# Calculated lattice parameter a, density and band gap for crystals of space group P-4m2 that contain phosphorus

The rows hold 14 crystals of space group P-4m2 that contain phosphorus. Their lattice parameter a, density and band gap are calculated values, obtained with r2SCAN+rVV10 in VASP 6.6.1. Unlike the other values, mean atomic mass is taken directly from the formula.

| crystal | a (Å) | mean atomic mass (u) | density (g/cm³) | band gap (eV) |
|---|---|---|---|---|
| B2PN | 2.8984 | 16.7 | 3.19 | 0.655 |
| Al2PN | 3.4731 | 24.7 | 2.79 | 0.000 |
| AlBP2 | 3.4799 | 24.9 | 2.63 | 0.887 |
| Al5GaP6 | 3.8622 | 32.5 | 2.66 | 1.840 |
| GaBP2 | 3.4803 | 35.6 | 3.80 | 0.646 |
| GaAlP2 | 3.8580 | 39.7 | 3.25 | 1.836 |
| Ga2PN | 3.5279 | 46.1 | 4.98 | 0.000 |
| InBP2 | 3.5697 | 46.9 | 4.40 | 0.424 |
| AlInP2 | 4.0043 | 50.9 | 3.72 | 1.846 |
| Al2SbP | 4.1030 | 51.7 | 3.50 | 0.868 |
| In2PN | 3.8539 | 68.7 | 5.68 | 0.000 |
| GaInAsP | 4.0642 | 72.6 | 5.04 | 0.896 |
| Ga2SbP | 4.0755 | 73.0 | 5.04 | 0.457 |
| In2AsP | 4.2322 | 83.9 | 5.20 | 0.560 |

The lattice parameter a ranges from 2.8984 Å for B2PN to 4.2322 Å for In2AsP. Mean atomic mass and lattice parameter a go together, as a rule. A higher mean atomic mass mostly comes with a larger lattice parameter a. Ga2PN and Al5GaP6 go against this. Ga2PN has the higher mean atomic mass (46.1 u against 32.5 u) but the smaller lattice parameter a (3.5279 Å against 3.8622 Å). Replacing one element by the next in its group gives AlBP2 3.4799 Å, GaBP2 3.4803 Å, InBP2 3.5697 Å. The lattice parameter a increases each time. Averaged over the 4 crystals that contain boron, the lattice parameter a is 3.3571 Å. Over all other crystals it is 3.9054 Å.